Results for crystals of space group R-3c that contain oxygen: lattice parameter c, density and volume per atom

The lattice parameter c, density and volume per atom of 11 crystals of space group R-3c that contain oxygen were computed at the r2SCAN+rVV10 level with the unnamed plane-wave code. The table below collects the results. The mean atomic mass followed from the formula and was not part of the calculated results.

```
crystal  c (Å)  density (g/cm³)  mean atomic mass (u)  volume per atom (Å³)
MgCO3    14.85              3.1                    17                   9.2
ScBO3    15.22              3.5                    21                   9.9
AlBO3    13.70              3.6                    17                   7.9
Sc2O3    14.17              3.9                    28                  11.6
Al2O3    12.98              4.0                    20                   8.5
GaBO3    14.13              5.0                    26                   8.5
Y2O3     15.00              5.2                    45                  14.4
InBO3    15.42              5.5                    35                  10.4
La2O3    15.45              6.2                    65                  17.4
In2O3    14.49              7.3                    56                  12.6
LiOsO3   12.99              8.4                    49                   9.7
```

A larger lattice parameter c generally went together with a larger volume per atom. Against this tendency, the volume per atom of ScBO3 (9.9 Å³) was smaller than that of In2O3 (12.6 Å³), even though its lattice parameter c was larger (15.22 Å against 14.49 Å). For AlBO3 13.70 Å, GaBO3 14.13 Å, InBO3 15.42 Å, in which one element moved down its group, the lattice parameter c went up at every step.